Calculations with PBEsol in VASP 6.6.1 give the effective electron mass and Young's modulus of the 8 crystals of space group F-43m that contain oxygen listed in the table below.

| crystal | electron mass (mₑ) | Young's modulus (GPa) |
|---|---|---|
| MgZnIn4O8 | 0.207 | 157 |
| MgZnGa4O8 | 0.255 | 208 |
| Mg4SiGeO8 | 0.358 | 272 |
| MgZnAl4O8 | 0.359 | 260 |
| Mg4HfSiO8 | 0.378 | 188 |
| BaNaSrClO6 | 0.519 | 139 |
| ZnCdRh4O8 | 0.907 | 131 |
| TiCO4 | 2.544 | 96 |

On the whole, the Young's modulus is lower where the effective electron mass is larger. This is a tendency, not a strict law. One departure from the rule is found in MgZnAl4O8, whose effective electron mass of 0.359 mₑ is larger than the 0.207 mₑ of MgZnIn4O8, while its Young's modulus of 260 GPa is higher than the 157 GPa of MgZnIn4O8. Along the series MgZnAl4O8 0.359 mₑ, MgZnGa4O8 0.255 mₑ, MgZnIn4O8 0.207 mₑ, in which a single element moves down its group, the effective electron mass goes down with every step. The 5 crystals that contain magnesium have a mean effective electron mass of 0.311 mₑ, the others one of 1.323 mₑ. The largest effective electron mass in the table belongs to TiCO4 (2.544 mₑ), the smallest to MgZnIn4O8 (0.207 mₑ).

These calculations do not tell us whether every crystal listed can be made. Some of them have so far existed only on paper.